## Electron affinity, surface energy, band gap and ionisation energy of films that contain indium

Calculated electron affinity, surface energy, band gap and ionisation energy for 7 films that contain indium follow. Method: PBE, program: VASP 6.6.1.

```
crystal         crystal structure    film  electron affinity (eV)  surface energy (J/m²)  band gap (eV)  ionisation energy (eV)
InB2Sb3(100)                 Imm2   7.9 Å                    4.31                    0.5          0.254                     4.6
InCuSeS(010)                   Cc   8.1 Å                    4.41                    0.3          0.649                     5.1
In2BiSb(11-20)                R3m   4.8 Å                    3.71                    0.2          0.882                     4.6
AlInO3(10-10)            P6_3/mmc  11.4 Å                    4.37                    0.9          1.194                     5.6
In2Te2S(010)                   Cm   6.4 Å                    4.08                    0.3          1.256                     5.3
LaInCu2O4(010)               C2/m   7.3 Å                    2.89                    0.5          1.341                     4.2
GaInO3(100)                  C2/m   6.5 Å                    4.96                    0.4          1.783                     6.7
```

Of all entries, GaInO3(100) shows the largest electron affinity (4.96 eV) and LaInCu2O4(010) the smallest (2.89 eV). A larger electron affinity generally goes with a higher ionisation energy, though not in every case. InB2Sb3(100) and In2Te2S(010) go against this tendency. InB2Sb3(100) has the larger electron affinity (4.31 eV against 4.08 eV), yet its ionisation energy is lower: 4.6 eV against 5.3 eV.